## Computed effective electron mass, bulk modulus and electronic permittivity for crystals that contain oxygen

The table lists effective electron mass, bulk modulus and electronic permittivity for 10 crystals that contain oxygen. We compute all values with PBEsol in the unnamed code.

```
crystal     structure  electron mass (mₑ)  bulk modulus (GPa)  electronic relative permittivity
Lu2ScAlO6        C2/m                0.55              183.03                               4.5
InPO4        I4_1/amd                0.34              147.94                               3.5
ThZr2O6          C2/m                1.49              140.73                               4.5
Pb2TeO5          C2/m                0.61               36.64                               5.1
Y2ScAlO6         C2/m                0.93              180.98                               4.5
HfO2         P4_2/nmc                0.85              201.49                               5.2
Li3Al2GaO6         Cm                0.38               87.99                               3.3
CdSbO3             R3                1.31              117.80                               6.2
La2ScAlO6        C2/m                0.95              178.76                               5.0
SnSiO4          F-43m                0.48              110.10                               2.3
```

Comparing the bulk modulus with the electronic permittivity across the table reveals no clear pattern. Averaged over the 3 crystals that contain scandium, the bulk modulus is 180.92 GPa, against 120.38 GPa for the rest. Among these crystals, HfO2 shows the highest bulk modulus (201.49 GPa), while Pb2TeO5 shows the lowest (36.64 GPa).